This table holds calculated surface energy and band gap for 11 films with (11-20) faces, obtained with PBE in Quantum ESPRESSO.

\begin{tabular}{lrrrr}
\hline
crystal & crystal structure & film & surface energy (J/m²) & band gap (eV) \\
\hline
TaVC2(11-20) & R-3m & 4.6 Å & 3.274 & 0.000 \\
Ni(11-20) & hcp & 5.0 Å & 2.295 & 0.000 \\
TiAl2CoNi2(11-20) & P3m1 & 6.2 Å & 1.801 & 0.000 \\
ZrHf(11-20) & WC type & 6.4 Å & 1.758 & 0.000 \\
MnCu(11-20) & R-3m & 6.4 Å & 1.555 & 0.000 \\
HfMoN2(11-20) & P-6m2 & 3.6 Å & 1.408 & 0.000 \\
ZnGeN2(11-20) & R3m & 4.8 Å & 1.222 & 0.580 \\
TaS(11-20) & WC type & 8.2 Å & 1.149 & 0.000 \\
Zn3TeSeS(11-20) & P3m1 & 6.1 Å & 0.265 & 1.912 \\
ZnCdHgS3(11-20) & P3m1 & 8.2 Å & 0.239 & 1.414 \\
ZnCdTe2(11-20) & R3m & 6.8 Å & 0.217 & 1.557 \\
\hline
\end{tabular}

Where the surface energy was higher, the band gap was usually smaller. This did not hold for ZnGeN2(11-20) and TaS(11-20). ZnGeN2(11-20) had a higher surface energy (1.222 J/m², against 1.149 J/m² for TaS(11-20)), and yet its band gap was larger: 0.580 eV against 0.000 eV. The surface energy ranged from 0.217 J/m² for ZnCdTe2(11-20) to 3.274 J/m² for TaVC2(11-20). For the crystals that contain zinc, 4 in all, the mean surface energy came to 0.486 J/m². The others averaged 1.891 J/m².